For 9 crystals of three elements, we calculated the minimum direct gap and refractive index with r2SCAN in the unnamed plane-wave code, and the results are listed in the table. Before these calculations, the structures had been relaxed with PBE, which is not the method used for the values here.

| crystal | minimum direct gap (eV) | long-wavelength refractive index |
|---|---|---|
| LiAgF2 (Pmn2_1) | 2.1 | 1.66 |
| LiAgF2 (I-42d) | 1.8 | 1.61 |
| LiAgF2 (R-3m) | 3.5 | 1.88 |
| Ga2CdTe4 (I-4) | 1.5 | 2.95 |
| InAlN2 (Cm) | 1.5 | 2.37 |
| MgRh2O4 (spinel) | 1.5 | 2.48 |
| Ga2CdSe4 (I-4) | 1.8 | 2.58 |
| ZnRh2O4 (spinel) | 1.3 | 2.70 |
| YAlN2 (C2/m) | 2.4 | 2.33 |

If we sort the table by refractive index, Ga2CdTe4 comes out on top with 2.95 and LiAgF2 (I-42d) at the bottom with 1.61. Compare minimum direct gap and refractive index and you find that the larger the minimum direct gap, the lower the refractive index, in most but not all cases.

YAlN2 and LiAgF2 (I-42d) run against this: YAlN2 has the larger minimum direct gap (2.4 eV against 1.8 eV), yet its refractive index is higher (2.33 against 1.61). Here is a further case. Compare Ga2CdSe4, whose minimum direct gap is 1.8 eV, with InAlN2, whose minimum direct gap is 1.5 eV. Although Ga2CdSe4 has the larger minimum direct gap, its refractive index of 2.58 is higher than the 2.37 found for InAlN2. It helps to group the crystals. Those that contain fluorine, 3 in all, have a mean refractive index of 1.72, while the others come to 2.57.